I calculated the lattice parameter c and mean nearest-neighbour distance of 10 crystals of the NiAs type that contain selenium with rev-vdW-DF2, using VASP 6.6.1, and the values are collected in the table below.

| crystal | c (Å) | mean nearest-neighbour distance (Å) |
|---|---|---|
| CdSe | 6.672 | 2.86 |
| FeSe | 4.965 | 2.50 |
| GeSe | 6.953 | 2.85 |
| GaSe | 6.751 | 2.77 |
| TiSe | 6.795 | 2.60 |
| ScSe | 6.626 | 2.74 |
| SnSe | 7.534 | 3.03 |
| NiSe | 5.197 | 2.49 |
| BeSe | 5.556 | 2.46 |
| PbSe | 7.582 | 3.10 |

Where the lattice parameter c is larger, the mean nearest-neighbour distance is mostly larger as well. I'd point out TiSe and CdSe as a counterexample. TiSe has a lattice parameter c of 6.795 Å and CdSe one of 6.672 Å, while their mean nearest-neighbour distances are 2.60 Å and 2.86 Å, so the mean nearest-neighbour distance of TiSe is smaller. The mean nearest-neighbour distance ranges from 2.46 Å for BeSe up to 3.10 Å for PbSe.